Calculated maximum atomic spin moment and maximum gap near the Fermi level for nitrogen vacancies

Here we look at 9 nitrogen vacancies. For each one, the table gives the maximum atomic spin moment and maximum gap near the Fermi level as calculated with PBE using Quantum ESPRESSO.

| crystal | crystal structure | defect | max. spin moment of an atom (μB) | max. gap near the Fermi level (eV) |
|---|---|---|---|---|
| ZrTiN2O | Cc | N vacancy (site 1 of 2), cell of 29 atoms | 0.211 | 0.95 |
| Zr3Ge3N8 | R3 | N vacancy (next to 1 Ge and 2 Zr), cell of 27 atoms | 0.104 | 0.97 |
| ZrSi5N8 | I-4 | N vacancy (next to 3 Si), cell of 27 atoms | 0.076 | 1.14 |
| Si5GeN8 | I-4 | N vacancy (next to 3 Si), cell of 27 atoms | 0.084 | 1.17 |
| ScAlInN3 | P3m1 | N vacancy (next to 3 In and 3 Sc), cell of 23 atoms | 0.094 | 1.19 |
| ScAlN2 | P3m1 | N vacancy (next to 3 Al and 1 Sc), cell of 35 atoms | 0.097 | 1.42 |
| MgSiN2 | Pna2_1 | N vacancy (site 1 of 2), cell of 31 atoms | 0.064 | 1.74 |
| Al5GaN6 | Cm | N vacancy (site 3 of 6), cell of 35 atoms | 0.030 | 2.50 |
| AlN | zinc blende | N vacancy, cell of 53 atoms | 0.014 | 2.64 |

- As a general pattern, the maximum gap near the Fermi level tends to be smaller where the maximum atomic spin moment is larger. Some crystals may not follow it.
- Looking closely, the N vacancy in ScAlN2 and the N vacancy in ZrSi5N8 do not fit the pattern. The maximum atomic spin moment is 0.097 μB for the N vacancy in ScAlN2 and 0.076 μB for the N vacancy in ZrSi5N8, while the maximum gap near the Fermi level is 1.42 eV for the N vacancy in ScAlN2 and 1.14 eV for the N vacancy in ZrSi5N8, so the maximum gap near the Fermi level of the N vacancy in ScAlN2 is larger.
- A quick scan shows that the maximum gap near the Fermi level ranges from 0.95 eV for the N vacancy in ZrTiN2O up to 2.64 eV for the N vacancy in AlN.